**Calculated minimum optical phonon frequency and volume per atom: crystals of two elements**

The table below lists the minimum optical phonon frequency and volume per atom of 15 crystals of two elements, calculated with PBEsol in VASP.

```
crystal,structure,min. optical phonon at Γ (cm⁻¹),volume per atom (Å³)
RbTe,Pbam,18.1,37.95
SrCd4,I4/mmm,51.5,25.90
YMg2,P6/mmm,97.4,25.34
SiGe3,R3m,64.2,21.98
RbN3,P4/mmm,99.0,19.18
NiSe,wurtzite,59.8,17.89
NbAl,Cmmm,171.1,16.39
ThNi2,cubic Laves,92.5,15.68
V2Co,antifluorite,220.7,13.69
Ti2N,P-31m,174.0,11.92
CoRu,P4/nmm,155.4,11.88
Fe2Si3,P-4c2,57.0,11.65
Ga2O3,R3m,124.5,10.28
CrN,WC type,597.2,7.85
SiC5,P3m1,279.2,7.19
```

The volume per atom ranges from 7.19 Å³ for SiC5 to 37.95 Å³ for RbTe. On the whole, the minimum optical phonon frequency falls as the volume per atom rises: where the volume per atom is larger, the minimum optical phonon frequency is mostly lower. RbN3 and Fe2Si3 go against this tendency. The volume per atom is 19.18 Å³ for RbN3 and 11.65 Å³ for Fe2Si3, so it is larger for RbN3, but the minimum optical phonon frequency of RbN3 is higher: 99.0 cm⁻¹ compared with 57.0 cm⁻¹. Likewise, V2Co has a larger volume per atom than Ga2O3 (13.69 Å³ and 10.28 Å³), although the minimum optical phonon frequency of V2Co, 220.7 cm⁻¹, is higher than the 124.5 cm⁻¹ found for Ga2O3.